I ran MACE-MPA-0 calculations in MACE for 19 oxygen-doped crystals that contain nitrogen. The table gives their change in volume per atom and substitution energy.

| crystal | crystal structure | defect | change in volume (%) | substitution energy (eV) |
|---|---|---|---|---|
| CuCSN | P6_3mc | O-doped, cell of 32 atoms | 3.2 | -1.1 |
| Al2PN | P3m1 | O-doped, cell of 36 atoms | 1.8 | -2.1 |
| Si3Ge3N8 | Imm2 | O-doped, cell of 28 atoms | 1.2 | -1.7 |
| GaB2N3 | Imm2 | O-doped, cell of 30 atoms | 1.0 | -1.4 |
| GaN | wurtzite | O-doped, cell of 36 atoms | 0.7 | -1.9 |
| YScGaN3 | P3m1 | O-doped, −3% biaxial strain in the (0001) plane, cell of 24 atoms | 0.6 | -3.0 |
| AlN | wurtzite | O-doped, +0.75% biaxial strain in the (0001) plane, cell of 36 atoms | 0.5 | -2.0 |
| Ti2CN | I4_1/amd | O-doped, cell of 32 atoms | 0.4 | -1.9 |
| ZrN | rock salt | O-doped, cell of 32 atoms | 0.3 | -1.6 |
| Hf6CN5 | P-3m1 | O-doped, cell of 36 atoms | 0.3 | -1.4 |
| Hf5C2N3 | R-3m | O-doped, cell of 30 atoms | 0.3 | -1.6 |
| Nb2AlN3 | C2/m | O-doped, cell of 36 atoms | 0.2 | -2.1 |
| HfTiCN | P4mm | O-doped, cell of 32 atoms | 0.2 | -1.9 |
| Hf3Nb5N8 | Pmm2 | O-doped, cell of 32 atoms | 0.2 | -0.8 |
| ZrHf3C2N2 | I4/mmm | O-doped, cell of 32 atoms | 0.0 | -1.6 |
| Sc4AlN5 | I4/m | O-doped, cell of 30 atoms | -0.3 | -3.5 |
| SrN6 | Fddd | O-doped, cell of 42 atoms | -0.6 | -1.1 |
| CdSiN2 | R3m | O-doped, cell of 28 atoms | -0.7 | -4.0 |
| Y2CBrN3 | Cmmm | O-doped, cell of 28 atoms | -1.1 | -3.8 |

O-doped CuCSN comes out with the largest change in volume per atom, 3.2 %. At the other end is O-doped Y2CBrN3, with -1.1 %. Sorting by substitution energy doesn't bring the change in volume per atom into any clear order.

The defect energies refer to exchange of atoms with the pure elements. The defects themselves are neutral.